### On the Debye temperature and lattice parameter a of crystals of space group P4/nmm that contain aluminium

The following table gives the Debye temperature and lattice parameter a of 7 crystals of space group P4/nmm that contain aluminium. Every value in it was calculated with PET-OMat-S in UPET 0.3.1.

| crystal | elastic Debye temperature (K) | a (Å) |
|---|---|---|
| ZrTiAl6 | 572.9 | 3.959 |
| ThAl2Au2 | 256.3 | 4.408 |
| YMnAl | 309.1 | 4.244 |
| AlFe2Co4Ge | 471.0 | 4.042 |
| Mn2AlCo4Ge | 526.2 | 4.039 |
| LiAlGe | 313.2 | 4.062 |
| ZrAl2Cu | 408.7 | 4.025 |

As a rough rule, the larger the lattice parameter a, the lower the Debye temperature, with some exceptions. Compare AlFe2Co4Ge and ZrAl2Cu. The lattice parameter a is 4.042 Å for AlFe2Co4Ge and 4.025 Å for ZrAl2Cu, the Debye temperature 471.0 K and 408.7 K. Here the crystal with the larger lattice parameter a has the higher Debye temperature, contrary to the trend.